For 8 films that contain bismuth, the ionisation energy, electron affinity and mean nearest-neighbour distance were calculated with PBEsol, using GPAW. The results are collected in the following table.

```
crystal	crystal structure	film	ionisation energy (eV)	electron affinity (eV)	mean nearest-neighbour distance (Å)
CsBiF6(11-20)	–	8 Å, F at the surface	9.65	6.21	2.1398
CdBiS2Cl(001)	Pnma	6.3 Å	5.45	4.39	2.5940
In2BiP(11-20)	R3m	6.6 Å	4.61	4.49	2.6335
TlBiTeSe(11-20)	R3m	8.7 Å	4.56	3.79	2.8549
BiSb(11-20)	R3m	11.1 Å	4.38	4.32	2.9084
Bi4PClO4(010)	C2/m	3.8 Å	4.36	3.40	2.2362
InBi(110)	zinc blende	11.8 Å	4.13	4.10	2.8913
GaBi(110)	zinc blende	8.9 Å	4.09	3.99	2.7300
```

The ionisation energy ranged from 4.09 eV for GaBi(110) to 9.65 eV for CsBiF6(11-20). As a tendency, the ionisation energy increased along with the electron affinity across the table. One exception was InBi(110): its electron affinity was larger than that of TlBiTeSe(11-20) (4.10 eV against 3.79 eV), yet its ionisation energy, 4.13 eV, was lower than the 4.56 eV of TlBiTeSe(11-20).